A table of minimum direct gap and effective hole mass for crystals that contain oxygen

The values in the table below are the minimum direct gap and effective hole mass of 6 crystals that contain oxygen, calculated with LDA using VASP. The geometries come from an earlier relaxation with r2SCAN+D3(BJ), not from these calculations. The mean atomic mass follows from the formula of each crystal and is not one of the calculated results.

```
crystal          minimum direct gap (eV)  hole mass (mₑ)  mean atomic mass (u)
CO2 (Pnma)                         6.458           3.622                    15
SbPO4 (P2_1/m)                     4.352           0.910                    36
HgH3CSO3 (C2/c)                    3.036           2.048                    33
BiIO (Pnma)                        1.991           0.743                   117
ZnSnO2 (P4mm)                      1.126           0.826                    54
H3Se2C4NO (P-1)                    0.655           0.445                    22
```

The effective hole mass and the minimum direct gap broadly go together here, so that a larger effective hole mass usually comes with a larger minimum direct gap. HgH3CSO3 and SbPO4 go against the trend. With an effective hole mass of 2.048 mₑ, HgH3CSO3 lies above SbPO4 at 0.910 mₑ, while its minimum direct gap is smaller, at 3.036 eV against 4.352 eV. CO2 comes out with the largest minimum direct gap in the table (6.458 eV), and H3Se2C4NO with the smallest minimum direct gap (0.655 eV).